Change in volume per atom and distance to the site's neighbours of point defects in crystals that contain sulfur from calculation

The table below collects the calculated change in volume per atom and distance to the site's neighbours of 10 point defects in crystals that contain sulfur, obtained with SevenNet-l3i5+D3(BJ) in SevenNet.

<table>
<tr><th>crystal</th><th>crystal structure</th><th>defect</th><th>change in volume (%)</th><th>mean distance to neighbours (Å)</th></tr>
<tr><td>SbSI</td><td>Pnma</td><td>Sn-doped, cell of 24 atoms</td><td>−0.482</td><td>2.72</td></tr>
<tr><td>HfSnS4</td><td>P-3m1</td><td>P-doped, cell of 24 atoms</td><td>−0.264</td><td>2.54</td></tr>
<tr><td>Ga3InSe2S2</td><td>P3m1</td><td>As-doped, cell of 32 atoms</td><td>0.032</td><td>2.41</td></tr>
<tr><td>W4SeS7</td><td>P3m1</td><td>3.57% Cl</td><td>0.278</td><td>2.48</td></tr>
<tr><td>WMoSe2S2</td><td>Pm</td><td>25% Re</td><td>0.469</td><td>2.45</td></tr>
<tr><td>ZnS</td><td>P6_3mc</td><td>Re-doped, cell of 32 atoms</td><td>0.496</td><td>2.31</td></tr>
<tr><td>ZnGa2S4</td><td>P-42m</td><td>As-doped, cell of 28 atoms</td><td>0.605</td><td>2.38</td></tr>
<tr><td>Sn4Se5S3</td><td>Pm</td><td>Bi-doped, cell of 24 atoms</td><td>1.855</td><td>2.86</td></tr>
<tr><td>AlPS4</td><td>P222</td><td>Br-doped, cell of 24 atoms</td><td>2.385</td><td>2.69</td></tr>
<tr><td>ZrSn3S8</td><td>C2/m</td><td>6.25% Sb</td><td>5.761</td><td>2.75</td></tr>
</table>

Within this set, knowing the change in volume per atom gives no clear indication of the distance to the site's neighbours. The 3 crystals that contain tin have a mean change in volume per atom of 2.451 %, the others one of 0.540 %. Across the table, the change in volume per atom is largest for ZrSn3S8 with 6.25% Sb (5.761 %) and smallest for Sn-doped SbSI (−0.482 %).